# Elastic constant C33, formation energy, elastic constant C11 and transverse speed of sound of crystals of four elements

The table lists the elastic constant C33, formation energy, elastic constant C11 and transverse speed of sound of 16 crystals of four elements, which we calculate with MACE-MPA-0 in MACE. Some of these crystals exist only on paper, and calculations of this kind do not tell whether the others can be made.

\begin{tabular}{lrrrr}
\hline
crystal & C33 (GPa) & formation energy (eV/atom) & C11 (GPa) & transverse speed of sound (km/s) \\
\hline
Mg3ZnSi2O8 (R-3m) & 325 & -2.69 & 295.9 & 5.05 \\
BaSr2Ge3O9 (P4/mmm) & 258 & -2.30 & 265.9 & 4.22 \\
ZrHf4C4O (R3m) & 439 & -1.38 & 495.1 & 3.72 \\
ZrHf4PC4 (R3m) & 374 & -1.05 & 445.2 & 3.68 \\
TaNbAl2O8 (I-4m2) & 375 & -2.91 & 442.1 & 3.37 \\
TiAl2RuW (I4mm) & 346 & -0.42 & 290.6 & 3.24 \\
CsYHf2O6 (P4/mmm) & 349 & -3.25 & 279.8 & 3.20 \\
HfMoCN (R3m) & 339 & -0.82 & 407.7 & 3.18 \\
Ba2TaNbO6 (P4/mmm) & 293 & -2.96 & 297.3 & 3.15 \\
Ba2Zr3SnO9 (P4/mmm) & 291 & -3.06 & 285.5 & 3.06 \\
Co3Ni3PtW (P-4m2) & 318 & -0.05 & 321.7 & 2.97 \\
ScZn3InO6 (R3m) & 208 & -2.04 & 203.8 & 2.96 \\
LaCd2SbO6 (R-3) & 166 & -1.97 & 228.8 & 2.91 \\
GeSnTeSe (R3m) & 26 & -0.27 & 64.1 & 1.53 \\
ZnSnBi2O6 (R3) & 107 & -1.52 & 160.9 & 1.40 \\
Hg6TeSe2S3 (P3m1) & 73 & -0.15 & 63.5 & 1.36 \\
\hline
\end{tabular}

In most cases, the crystal with the higher transverse speed of sound also has the higher elastic constant C33. BaSr2Ge3O9 departs from this trend: its transverse speed of sound is higher than that of CsYHf2O6 (4.22 km/s against 3.20 km/s), yet its elastic constant C33 is lower (258 GPa against 349 GPa).